Calculated mean nearest-neighbour distance and effective hole mass of crystals that contain antimony

For 13 crystals that contain antimony, the mean nearest-neighbour distance and effective hole mass were calculated with VASP at the r2SCAN level. The results are given in the table. The mean atomic mass is not a result of the calculations but follows directly from the chemical formula.

| crystal | structure | mean atomic mass (u) | mean nearest-neighbour distance (Å) | hole mass (mₑ) |
|---|---|---|---|---|
| AlGa5Sb6 | P3m1 | 92.18 | 2.66 | 0.074 |
| AlGa4Sb3As2 | Imm2 | 82.10 | 2.52 | 0.092 |
| Al2GaInSb4 | P1 | 90.69 | 2.68 | 0.129 |
| Al3GaSb2As2 | Amm2 | 68.00 | 2.53 | 0.176 |
| Al3Sb2As | Cc | 66.56 | 2.54 | 0.225 |
| Al4Sb2AsP | Cm | 57.17 | 2.47 | 0.237 |
| B2SbP | R3m | 43.59 | 2.03 | 0.240 |
| Al3SbAs2 | Cm | 58.76 | 2.49 | 0.249 |
| Al5Sb2P3 | R3m | 47.14 | 2.43 | 0.266 |
| Al4SbAs2P | I-4 | 51.31 | 2.45 | 0.281 |
| Al4SbAs3 | Cm | 56.81 | 2.49 | 0.300 |
| Y3Au3Sb4 | I-43d | 134.47 | 2.86 | 0.803 |
| ZrTiCo2Sb2 | P-4m2 | 83.41 | 2.58 | 1.130 |

Among the crystals listed, the effective hole mass is largest for ZrTiCo2Sb2, at 1.130 mₑ, and smallest for AlGa5Sb6, at 0.074 mₑ. From the values obtained, no clear connection between the mean atomic mass and the effective hole mass is found. The mean atomic mass of AlGa4Sb3As2, 82.10 u, is close to that of ZrTiCo2Sb2, 83.41 u. The effective hole mass, however, is 0.092 mₑ for AlGa4Sb3As2 and 1.130 mₑ for ZrTiCo2Sb2.